# Crystals that contain cobalt compared by density, Fermi velocity, maximum atomic spin moment and degree of spin polarisation near the Fermi level

This section collects density, Fermi velocity, maximum atomic spin moment and degree of spin polarisation near the Fermi level for 8 crystals that contain cobalt. The values are results of revPBE calculations carried out with GPAW 26.7.0.

\begin{tabular}{lrrrrr}
\hline
crystal & structure & density (g/cm³) & mean Fermi velocity (×10⁵ m/s) & max. spin moment of an atom (μB) & degree of spin polarisation (\%) \\
\hline
Al2Co & CdI2 type & 4.474 & 4.746 & 0.7 & 13.38 \\
AlCo & WC type & 5.672 & 4.438 & 0.8 & 26.23 \\
MgFeCo2 & Heusler & 6.499 & 2.526 & 2.7 & 54.09 \\
TiCo & CsCl type & 6.531 & 3.554 & 1.0 & 54.49 \\
CoSi & CsCl type & 6.537 & 2.559 & 0.7 & 57.66 \\
FeCo & CsCl type & 8.056 & 3.705 & 2.8 & 53.89 \\
CdFeCo2 & Heusler & 8.761 & 2.699 & 2.8 & 61.58 \\
CoNi2Sn & F-43m & 9.172 & 2.137 & 1.2 & 61.69 \\
\hline
\end{tabular}

The density ranges from 4.474 g/cm³ for Al2Co to 9.172 g/cm³ for CoNi2Sn. The degree of spin polarisation near the Fermi level and the density tend to rise together: a higher degree of spin polarisation near the Fermi level usually comes with a higher density. Not every pair follows the rule. For TiCo the degree of spin polarisation near the Fermi level is 54.49 % and for FeCo it is 53.89 %, yet the density of TiCo (6.531 g/cm³) is lower than that of FeCo (8.056 g/cm³).